## Crystals that contain aluminium and their Poisson's ratio and Young's modulus

The following table gives the Poisson's ratio and Young's modulus of 15 crystals that contain aluminium, as calculated with r2SCAN in the unnamed plane-wave code.

| crystal | structure | Poisson's ratio | Young's modulus (GPa) |
|---|---|---|---|
| AlGa2In3As6 | C222 | 0.265 | 91 |
| AlInAs2 | I-42d | 0.269 | 92 |
| Al2InAs2P | P3m1 | 0.266 | 103 |
| Al2GaN3 | Cmc2_1 | 0.247 | 314 |
| TiTaAlRu | P4mm | 0.324 | 168 |
| Al2RhIr | P3m1 | 0.324 | 186 |
| Al2GaAs2P | P3m1 | 0.248 | 120 |
| Al6CuW | P4/mmm | 0.385 | 86 |
| Nb6AlIr | Pm-3 | 0.294 | 247 |
| Al2In2AsP3 | Cmm2 | 0.275 | 102 |
| Sc3Al2N5 | Immm | 0.213 | 398 |
| Al4GeSb2Se | I-42m | 0.257 | 84 |
| AlIn2Fe3Co6 | Immm | 0.283 | 221 |
| ScAl2GaO6 | R3 | 0.286 | 288 |
| LiAlSi | P4/nmm | 0.278 | 65 |

The values in the table gave no indication that the Poisson's ratio depended on the Young's modulus in a systematic way. A mean Young's modulus of 102 GPa was found for the 5 crystals that contain arsenic, and one of 206 GPa for the rest. Of the crystals in the table, Sc3Al2N5 had the highest Young's modulus, at 398 GPa, and LiAlSi the lowest, at 65 GPa. These results did not settle which of the crystals could actually be made. Some of them were purely hypothetical.